Films with (001) faces that contain oxygen compared by work function and density of states near the Fermi level

The table lists the work function and density of states near the Fermi level of 7 films with (001) faces that contain oxygen, calculated with PBEsol in GPAW 26.7.0. Structure relaxation was done separately, with PBE.

```
crystal	crystal structure	film	work function (eV)	DOS within 0.2 eV of the Fermi level (states/eV per atom)
TaMoO4(001)	P2_1/c	7.4 Å	5.21	0.33
IrO2(001)	rutile	8.0 Å	5.14	0.86
LiO2(001)	Pnnm	6.6 Å	4.83	0.78
FeNiCuO3(001)	–	13 Å, Cu at the surface	4.72	0.54
Fe2NiO3(001)	–	13 Å, Fe at the surface	3.98	0.73
SrCuO2(001)	Cmcm	6.0 Å	3.49	0.73
Sr2CrO4(001)	I4/mmm	12.7 Å	2.63	0.42
```

No clear trend links density of states near the Fermi level and work function across these crystals. The density of states near the Fermi level is highest for IrO2(001) (0.86 states/eV per atom) and lowest for TaMoO4(001) (0.33 states/eV per atom).